### Table of calculated formation energy, mean nearest-neighbour distance and density for crystals of space group Pnnm

We calculated the formation energy, mean nearest-neighbour distance and density of 8 crystals of space group Pnnm using MACE-MPA-0 as implemented in MACE, and the results are collected in the following table. The column of mean atomic masses is derived from the formulas and is not a result of the calculations.

<table>
<tr><th>crystal</th><th>formation energy (eV/atom)</th><th>mean nearest-neighbour distance (Å)</th><th>mean atomic mass (u)</th><th>density (g/cm³)</th></tr>
<tr><td>InTe</td><td>-0.29</td><td>2.875</td><td>121</td><td>5.938</td></tr>
<tr><td>CuAuSn2</td><td>-0.11</td><td>2.716</td><td>124</td><td>9.534</td></tr>
<tr><td>NiSb2</td><td>-0.21</td><td>2.566</td><td>101</td><td>7.741</td></tr>
<tr><td>FeTe2</td><td>-0.21</td><td>2.523</td><td>104</td><td>8.362</td></tr>
<tr><td>LiAgS2</td><td>-0.34</td><td>2.457</td><td>45</td><td>3.895</td></tr>
<tr><td>NiAs2</td><td>-0.26</td><td>2.380</td><td>70</td><td>6.942</td></tr>
<tr><td>IrS2</td><td>-0.32</td><td>2.359</td><td>85</td><td>8.524</td></tr>
<tr><td>RuS2</td><td>-0.51</td><td>2.301</td><td>55</td><td>5.827</td></tr>
</table>

Of all entries, CuAuSn2 shows the highest formation energy, -0.11 eV/atom, and RuS2 the lowest, -0.51 eV/atom. Across the table, the formation energy generally follows the mean atomic mass: where the mean atomic mass is higher, the formation energy is usually higher too. This trend does not hold for every pair, however. Of InTe and NiSb2, InTe has the higher mean atomic mass (121 u against 101 u), yet its formation energy (-0.29 eV/atom) is lower than that of NiSb2 (-0.21 eV/atom). The 3 crystals that contain sulfur have a mean formation energy of -0.39 eV/atom, while the remaining ones average -0.22 eV/atom.